### Band gaps of crystals of space group P4/mmm from calculation

The following table gives the band gaps for 9 crystals of space group P4/mmm. These values come from HSE03 calculations carried out in VASP 6.6.1. The crystal structures had been relaxed with PBE before these calculations. The column of mean atomic mass is determined by the formula, not by the calculations.

| crystal | band gap (eV) | mean atomic mass (u) |
|---|---|---|
| Ba2TaRuO6 | 0.00 | 65.27 |
| TeSeO2 | 0.00 | 59.64 |
| Cs2GePbI6 | 1.24 | 130.71 |
| Cs2GePbBr6 | 1.55 | 102.51 |
| ScAlN2 | 1.63 | 24.99 |
| Cs2GePbCl6 | 1.89 | 75.84 |
| Ba2ScTaO6 | 2.08 | 59.66 |
| KLaSn2O6 | 2.44 | 51.14 |
| Tl5ICl4 | 2.73 | 129.06 |

In the series Cs2GePbCl6 1.89 eV, Cs2GePbBr6 1.55 eV, Cs2GePbI6 1.24 eV, the band gap falls at each step down the group. The band gap and the mean atomic mass show no clear relation in this set.